Below are 8 crystals of three elements. For each one, the table gives mean nearest-neighbour distance and formation energy. The values come from r2SCAN calculations in GPAW.

\begin{tabular}{lrr}
\hline
crystal & mean nearest-neighbour distance (Å) & formation energy (eV/atom) \\
\hline
SrSnO3 (cubic perovskite) & 2.195 & -2.458 \\
ZnWS4 (P2/c) & 2.277 & -0.525 \\
Si3Ge4Sn (Cc) & 2.425 & 0.077 \\
TaNbP2 (Imm2) & 2.533 & -1.071 \\
Ni2CuSn (Heusler) & 2.563 & -0.095 \\
MgPbS2 (P4/mmm) & 2.833 & -1.008 \\
Lu2Pd2Pb (P4/mbm) & 2.854 & -0.886 \\
PbSnS2 (P4/mmm) & 2.945 & -0.541 \\
\hline
\end{tabular}

Mean nearest-neighbour distance does not tell us much about formation energy here. There is no clear pattern. The highest formation energy in the table belongs to Si3Ge4Sn. The lowest belongs to SrSnO3.